### Crystals of two elements: calculated minimum optical phonon frequency, density and maximum zone-centre phonon frequency without LO shift

We calculated the minimum optical phonon frequency, density and maximum zone-centre phonon frequency without LO shift of 11 crystals of two elements with HISS in the unnamed plane-wave code. The results are collected in the table.

| crystal | min. optical phonon at Γ (cm⁻¹) | density (g/cm³) | max. phonon at Γ, no LO shift (cm⁻¹) |
|---|---|---|---|
| NiSi2 (fluorite) | 327.4 | 5.0 | 346.7 |
| TiSi (NiAs type) | 178.1 | 4.4 | 451.0 |
| Nb2O5 (C2/m) | 132.6 | 4.6 | 861.3 |
| AgPt3 (Cu3Au type) | 128.7 | 18.7 | 208.7 |
| NbTe (NiAs type) | 120.5 | 8.7 | 207.7 |
| BaGe2 (CdI2 type) | 102.7 | 5.7 | 229.7 |
| Cu2Ir (CdI2 type) | 89.8 | 13.9 | 239.8 |
| BaPb2 (CdI2 type) | 76.5 | 8.1 | 111.8 |
| TiS2 (rutile) | 48.6 | 3.2 | 428.0 |
| Au5Sn (R32) | 40.0 | 16.7 | 133.0 |
| ZnS (P6_3mc) | 35.2 | 4.1 | 355.5 |

Crystals with a higher maximum zone-centre phonon frequency without LO shift mostly have a lower density. The tendency fails for AgPt3 and BaPb2. Although AgPt3 has the higher maximum zone-centre phonon frequency without LO shift, 208.7 cm⁻¹ against 111.8 cm⁻¹, its density of 18.7 g/cm³ is higher than the 8.1 g/cm³ of BaPb2. The highest density belongs to AgPt3 (18.7 g/cm³). The lowest belongs to TiS2 (3.2 g/cm³). A similar maximum zone-centre phonon frequency without LO shift does not imply a similar density: AgPt3 and NbTe have 208.7 cm⁻¹ and 207.7 cm⁻¹ in the first, but 18.7 g/cm³ and 8.7 g/cm³ in the second.